## Table of films with (11-20) faces with their computed mean nearest-neighbour distance, density of states near the Fermi level, work function and band gap

The table below lists 8 films with (11-20) faces with their mean nearest-neighbour distance, density of states near the Fermi level, work function and band gap. All of these values come from PBE calculations run in the unnamed plane-wave code.

```
crystal,crystal structure,film,mean nearest-neighbour distance (Å),DOS within 0.2 eV of the Fermi level (states/eV per atom),work function (eV),band gap (eV)
HfNbCN(11-20),R3m,4.8 Å,2.16,0.473,3.7,0.00
HfVN2(11-20),P-6m2,7.4 Å,2.04,0.679,3.9,0.00
BaSi2(11-20),CdI2 type,10.2 Å,2.74,0.321,3.0,0.00
Zn2Cu5(11-20),R-3m,6.6 Å,2.51,0.388,4.3,0.00
LaY(11-20),P3m1,5.5 Å,3.46,2.368,2.8,0.00
HfTaNb2N4(11-20),P3m1,7.5 Å,2.11,0.613,4.0,0.00
TaW2MoN4(11-20),P3m1,7.2 Å,2.11,0.600,4.3,0.00
La3ScGe3(11-20),P-6m2,11.7 Å,2.89,0.650,3.1,0.00
```

The mean nearest-neighbour distance is largest for LaY(11-20) (3.46 Å) and smallest for HfVN2(11-20) (2.04 Å). If you sort by work function, the mean nearest-neighbour distance tends to drop as you go along. It is a tendency, not a strict rule. One pair that breaks the pattern is Zn2Cu5(11-20) and HfVN2(11-20). The work function of Zn2Cu5(11-20) is 4.3 eV and that of HfVN2(11-20) is 3.9 eV, yet the mean nearest-neighbour distance of Zn2Cu5(11-20), 2.51 Å, is larger than the 2.04 Å of HfVN2(11-20).